Below: Debye temperature, longitudinal speed of sound and band gap for 10 crystals that contain lanthanum, as calculated with PBE in the unnamed code.

```
crystal      structure  elastic Debye temperature (K)  longitudinal speed of sound (km/s)  band gap (eV)
La4Bi3Sb         Pm-3m                            189                               3.360           0.00
CaLa2CdAg4      P4/mmm                            157                               3.127           0.00
KLaNb2O6        P4/mmm                            537                               7.114           0.00
LaAl3Pt           I4mm                            311                               4.744           0.00
La3In       Cu3Au type                            170                               3.026           0.00
LaInCu2O4         C2/m                            285                               4.971           1.08
NaLaZr2O6         Cmmm                            558                               7.027           2.67
La2Al3BiO9       P-3m1                            609                               7.005           2.87
Ba2LaSbO6         C2/m                            317                               5.083           3.74
LaYAl2O6          Imm2                            625                               7.395           4.18
```

In most cases, a crystal with a larger band gap also showed a higher Debye temperature. One case ran the other way: LaInCu2O4, with the larger band gap (1.08 eV against 0.00 eV for KLaNb2O6), had a Debye temperature of 285 K, lower than the 537 K of KLaNb2O6. Calculated with PBE, band gaps tend to fall below measured ones.